## Crystals of two elements: densities

Here are densities for 17 crystals of two elements. None of these are measured. They were calculated with PBE in VASP 6.6.1. The mean atomic mass is not a calculated result. It follows from the formula.

| crystal | structure | mean atomic mass (u) | density (g/cm³) |
|---|---|---|---|
| Cd2Se3 | Pm-3m | 92.3 | 5.26 |
| Si4N | P-3m1 | 25.3 | 3.38 |
| Er3H | ReO3 type | 125.7 | 6.91 |
| Sr3Bi | Fm-3m | 118.0 | 4.66 |
| Si2I | P6_3/mmc | 61.0 | 4.36 |
| Na2P3 | P-3m1 | 27.8 | 2.23 |
| CsRe | zinc blende | 159.6 | 7.81 |
| BiN | Pmm2 | 111.5 | 8.13 |
| TaBr | CsCl type | 130.4 | 11.83 |
| AsTe2 | P4mm | 110.0 | 5.60 |
| Ni2Si | P4mm | 48.5 | 6.64 |
| TiC3 | Cu3Au type | 21.0 | 4.26 |
| LiF | C2 | 13.0 | 1.77 |
| Si2C3 | P4/mmm | 18.4 | 2.89 |
| SbS | CsCl type | 76.9 | 6.08 |
| Al2As3 | P-3m1 | 55.7 | 4.79 |
| Sn5As3 | Pm-3m | 102.3 | 6.54 |

TaBr has the highest density, at 11.83 g/cm³. LiF has the lowest, at 1.77 g/cm³. Compare mean atomic mass and density. In most cases, the crystal with the higher mean atomic mass also has the higher density.

The tendency does not hold for Sr3Bi and Ni2Si. The mean atomic mass is 118.0 u for Sr3Bi and 48.5 u for Ni2Si. The density is 4.66 g/cm³ for Sr3Bi and 6.64 g/cm³ for Ni2Si, so lower for Sr3Bi. Why is Sr3Bi less dense than Ni2Si? Its atoms are heavier, but they take up more room: 42.0 Å³ per atom, against 12.1 Å³. Density is mean atomic mass divided by volume per atom. The larger volume more than makes up for the higher mass.